Crystals of space group Fmm2 that contain indium and their lattice parameter b, band gap, density and lattice parameter c

I ran 9 crystals of space group Fmm2 that contain indium through the unnamed plane-wave code at the r2SCAN level. The table gives their lattice parameter b, band gap, density and lattice parameter c.

```
crystal          b (Å)  band gap (eV)  density (g/cm³)  c (Å)
Ga3InAs2P2       8.030          1.141             4.89  11.33
YScAl2In4N8      9.150          1.089             6.71  12.84
Li2La2GaIn11     9.361          0.000             6.87  18.03
ZrHfIn3Au3       8.530          0.000            12.56  17.52
AlGaIn2As2P2     8.184          1.186             4.62  11.62
GaIn3Sb2As2      8.831          0.000             5.56  12.45
GaIn3As2P2       8.349          0.679             5.08  11.78
Ba4Mg2In2SiGe3  10.154          0.000             4.74  16.00
Ba4Mg2In2Si3Ge  10.147          0.000             4.39  15.93
```

The lattice parameter b ranges from 8.030 Å for Ga3InAs2P2 to 10.154 Å for Ba4Mg2In2SiGe3. If you sort by lattice parameter c, the lattice parameter b mostly rises along with it. A larger lattice parameter c tends to mean a larger lattice parameter b. Compare Li2La2GaIn11 with Ba4Mg2In2SiGe3. Li2La2GaIn11 has a larger lattice parameter c (18.03 Å against 16.00 Å). Its lattice parameter b, though, is smaller: 9.361 Å against 10.154 Å. Group the crystals by whether they contain phosphorus. The 3 that do have a mean lattice parameter b of 8.188 Å. The others come to 9.362 Å.